Minimum optical phonon frequency and volume per atom for a set of crystals of space group F-43m that contain silver

The minimum optical phonon frequency and volume per atom were calculated for 8 crystals of space group F-43m that contain silver. The method is PBEsol. The program is SIESTA 5.4.2.

```
crystal     min. optical phonon at Γ (cm⁻¹)  volume per atom (Å³)
InNiCuAg                             142.91                 14.81
Li2AgGe                              157.87                 14.91
MgZrTlAg                              96.49                 20.41
CsRbInAgI6                           -32.81                 39.45
MgTiTlAg                              95.60                 18.98
Li2AlAg                              195.32                 15.19
AlNiCuAg                             148.02                 13.07
MgHfTlAg                              98.30                 20.13
```

Crystals with a higher minimum optical phonon frequency mostly have a smaller volume per atom. The tendency does not hold for Li2AlAg and InNiCuAg. The minimum optical phonon frequency of Li2AlAg is higher (195.32 cm⁻¹, against 142.91 cm⁻¹ for InNiCuAg). Its volume per atom is larger (15.19 Å³, against 14.81 Å³). The volume per atom ranges from 13.07 Å³ for AlNiCuAg to 39.45 Å³ for CsRbInAgI6. The table lists imaginary phonon frequencies as negative numbers. So a negative value shows that the structure is not stable in this form.